Each row of the table is one of 6 films with (100) faces, and the columns give the density of states near the Fermi level and work function. These values were obtained by calculation with MS2 in GPAW. Before these calculations, the crystal structures had been relaxed with a different method, r2SCAN.

<table>
<tr><th>crystal</th><th>crystal structure</th><th>film</th><th>DOS within 0.2 eV of the Fermi level (states/eV per atom)</th><th>work function (eV)</th></tr>
<tr><td>NaAlGe(100)</td><td>P4/nmm</td><td>12.4 Å</td><td>0.1</td><td>3.293</td></tr>
<tr><td>CrO2(100)</td><td>P4_2/mnm</td><td>11.0 Å</td><td>0.2</td><td>6.559</td></tr>
<tr><td>CoP(100)</td><td>Pnma</td><td>12.5 Å</td><td>0.4</td><td>5.106</td></tr>
<tr><td>CaPd2Ge2(100)</td><td>I4/mmm</td><td>8.5 Å</td><td>0.5</td><td>4.100</td></tr>
<tr><td>NiAg2Sn(100)</td><td>P4/nmm</td><td>8.4 Å</td><td>0.4</td><td>4.463</td></tr>
<tr><td>LaRhGe3(100)</td><td>I4mm</td><td>4.4 Å</td><td>0.7</td><td>4.222</td></tr>
</table>

The highest density of states near the Fermi level belongs to LaRhGe3(100) (0.7 states/eV per atom), the lowest to NaAlGe(100) (0.1 states/eV per atom). If you look for a link between density of states near the Fermi level and work function here, you will not find a clear one.